## Net spin moment per atom, formation energy and mean nearest-neighbour distance in a set of crystals of space group P-62m

The table below gives the net spin moment per atom, formation energy and mean nearest-neighbour distance of 14 crystals of space group P-62m, calculated with PBEsol in the unnamed plane-wave code.

```json
[
  {"crystal": "CsVF4", "net moment per atom (μB)": 0.333, "formation energy (eV/atom)": -2.9032, "mean nearest-neighbour distance (Å)": 2.1075},
  {"crystal": "CsCrF4", "net moment per atom (μB)": 0.500, "formation energy (eV/atom)": -2.7491, "mean nearest-neighbour distance (Å)": 2.0877},
  {"crystal": "TiCoGe", "net moment per atom (μB)": 0.049, "formation energy (eV/atom)": -0.6732, "mean nearest-neighbour distance (Å)": 2.4376},
  {"crystal": "NdCdPd", "net moment per atom (μB)": 1.228, "formation energy (eV/atom)": -0.6229, "mean nearest-neighbour distance (Å)": 2.8893},
  {"crystal": "SmCdPd", "net moment per atom (μB)": 1.983, "formation energy (eV/atom)": -0.6155, "mean nearest-neighbour distance (Å)": 2.8899},
  {"crystal": "CeCdPd", "net moment per atom (μB)": 0.193, "formation energy (eV/atom)": -0.5249, "mean nearest-neighbour distance (Å)": 2.8677},
  {"crystal": "GdMgGa", "net moment per atom (μB)": 2.343, "formation energy (eV/atom)": -0.5092, "mean nearest-neighbour distance (Å)": 2.8956},
  {"crystal": "CeMgPd", "net moment per atom (μB)": 0.252, "formation energy (eV/atom)": -0.4740, "mean nearest-neighbour distance (Å)": 2.8547},
  {"crystal": "TaFeGe", "net moment per atom (μB)": 0.021, "formation energy (eV/atom)": -0.3688, "mean nearest-neighbour distance (Å)": 2.4652},
  {"crystal": "V3As2Se3", "net moment per atom (μB)": 0.377, "formation energy (eV/atom)": -0.2863, "mean nearest-neighbour distance (Å)": 2.4805},
  {"crystal": "FeMoGe", "net moment per atom (μB)": 0.634, "formation energy (eV/atom)": -0.1061, "mean nearest-neighbour distance (Å)": 2.4346},
  {"crystal": "AlFe6Ge2", "net moment per atom (μB)": 1.321, "formation energy (eV/atom)": -0.0993, "mean nearest-neighbour distance (Å)": 2.4292},
  {"crystal": "TiTlNi", "net moment per atom (μB)": 0.130, "formation energy (eV/atom)": -0.0917, "mean nearest-neighbour distance (Å)": 2.6437},
  {"crystal": "Fe6Ge2C", "net moment per atom (μB)": 1.306, "formation energy (eV/atom)": -0.0828, "mean nearest-neighbour distance (Å)": 2.2324}
]
```

The mean nearest-neighbour distance does not follow the net spin moment per atom in any clear way across this set.